## Volume per atom and density of crystals of space group Cm

Below are the volume per atom and density of 12 crystals of space group Cm. They were calculated with r2SCAN. The program was GPAW 26.7.0. The column for mean atomic mass needs no calculation. It is taken from the chemical formula.

| crystal | mean atomic mass (u) | volume per atom (Å³) | density (g/cm³) |
|---|---|---|---|
| Si7Sn5 | 65.85 | 25.747 | 4.2 |
| Si2Ge2SnC | 55.36 | 18.928 | 4.9 |
| GaIn2SbAs2 | 95.16 | 28.433 | 5.6 |
| Na2CdSnSe3S | 68.26 | 29.512 | 3.8 |
| CoNiPdRuSi8 | 45.82 | 14.074 | 5.4 |
| Al8As7P | 48.21 | 22.634 | 3.5 |
| Ta2VW3C6 | 86.37 | 10.592 | 13.5 |
| In2AsP | 83.88 | 26.969 | 5.2 |
| TaNb2AsP2 | 83.94 | 16.430 | 8.5 |
| Al2Ga3InAs6 | 68.96 | 23.765 | 4.8 |
| Hf2TaNbWC5 | 87.47 | 11.460 | 12.7 |
| LaTa2AlO8 | 54.65 | 14.448 | 6.3 |

Among these crystals, the volume per atom is largest for Na2CdSnSe3S (29.512 Å³). It is smallest for Ta2VW3C6 (10.592 Å³). The table shows a tendency. The volume per atom mostly falls as the density grows. GaIn2SbAs2 and Al8As7P form an exception. GaIn2SbAs2 has the higher density of the two, with 5.6 g/cm³ against 3.5 g/cm³. Its volume per atom, however, is larger, with 28.433 Å³ against 22.634 Å³. The higher density of GaIn2SbAs2 comes from its heavier atoms. Their mean mass is 95.16 u, against 48.21 u for Al8As7P. This holds although GaIn2SbAs2 has the larger volume per atom. Density is the ratio of mean atomic mass to volume per atom. The 4 crystals that contain tantalum have a mean volume per atom of 13.232 Å³. The remaining crystals have a mean of 23.758 Å³.